CP2K calculations with PBE supplied the work function and density of states near the Fermi level of the 17 films with (11-20) faces tabulated below.

| crystal | crystal structure | film | work function (eV) | DOS within 0.2 eV of the Fermi level (states/eV per atom) |
|---|---|---|---|---|
| TaNbC2(11-20) | P-6m2 | 7.4 Å | 4.1 | 0.55 |
| IrRu(11-20) | WC type | 8.1 Å | 4.8 | 1.59 |
| CoAuAs2(11-20) | P-3m1 | 7.7 Å | 4.9 | 0.66 |
| Ti2CN(11-20) | R-3m | 6.1 Å | 3.6 | 0.56 |
| LaScH4(11-20) | R-3m | 7.3 Å | 2.0 | 0.31 |
| TaNb2P3(11-20) | P-6m2 | 8.3 Å | 4.2 | 0.50 |
| Al4CoRh(11-20) | R-3m | 6.1 Å | 4.4 | 0.60 |
| MgHf(11-20) | WC type | 7.6 Å | 3.5 | 1.03 |
| Al(11-20) | – | 10 Å, Al at the surface | 4.0 | 0.50 |
| TiCu(11-20) | WC type | 8.1 Å | 3.2 | 1.20 |
| ZrHf(11-20) | WC type | 4.8 Å | 3.2 | 1.27 |
| WSiC2(11-20) | R3m | 4.7 Å | 4.6 | 0.45 |
| Nb3W2Mo(11-20) | P3m1 | 4.6 Å | 4.4 | 1.21 |
| PdRuSi4(11-20) | R-3m | 6.0 Å | 4.7 | 0.46 |
| Li6Ga2InHg(11-20) | – | 9 Å, Hg at the surface | 3.7 | 0.37 |
| ZrHfCN(11-20) | P3m1 | 6.4 Å | 3.4 | 0.51 |
| HfMoN2(11-20) | P-6m2 | 7.4 Å | 4.0 | 0.56 |

In this set, the density of states near the Fermi level does not follow the work function in any recognizable way. Of the crystals listed, IrRu(11-20) has the highest density of states near the Fermi level, 1.59 states/eV per atom, and LaScH4(11-20) the lowest, 0.31 states/eV per atom.